This table collects 8 crystals that contain oxygen together with their density, band gap and mean nearest-neighbour distance. The values come from calculations with RPBE+U, run in the unnamed code. Unlike the other columns, the mean atomic mass is not calculated from the crystal structure but from the formula alone.

\begin{tabular}{lrrrrr}
\hline
crystal & structure & density (g/cm³) & mean atomic mass (u) & band gap (eV) & mean nearest-neighbour distance (Å) \\
\hline
HfTiZn2O6 & C2/m & 5.719 & 45.31 & 2.75 & 1.985 \\
HfSiO4 & Cmmm & 7.045 & 45.10 & 1.86 & 1.876 \\
TiZn2SnO6 & C2/m & 5.018 & 39.33 & 2.31 & 1.983 \\
ZrTiZn2O6 & C2/m & 4.587 & 36.58 & 2.69 & 1.986 \\
SnSiO4 & Cmmm & 5.600 & 35.13 & 1.66 & 1.867 \\
SrCaTi2O6 & Cmmm & 4.318 & 31.94 & 2.32 & 2.105 \\
SiGeO4 & Cmmm & 5.027 & 27.45 & 2.52 & 1.836 \\
TiSiO4 & Cmmm & 4.032 & 23.32 & 1.62 & 1.853 \\
\hline
\end{tabular}

There is a tendency here: a higher mean atomic mass usually goes along with a higher density. The trend is not followed by TiZn2SnO6 and SnSiO4. The mean atomic mass of TiZn2SnO6 is higher (39.33 u, against 35.13 u for SnSiO4), while the density of TiZn2SnO6, at 5.018 g/cm³, is lower than the 5.600 g/cm³ of SnSiO4. Although its atoms are heavier, TiZn2SnO6 is less dense than SnSiO4. The reason is the volume per atom: 13.0 Å³ for TiZn2SnO6 against 10.4 Å³ for SnSiO4. Since density is mean atomic mass over volume per atom, that is all there is to it. We can split the table into two groups: 5 crystals that contain titanium, with a mean density of 4.735 g/cm³, and the rest, with a mean of 5.891 g/cm³.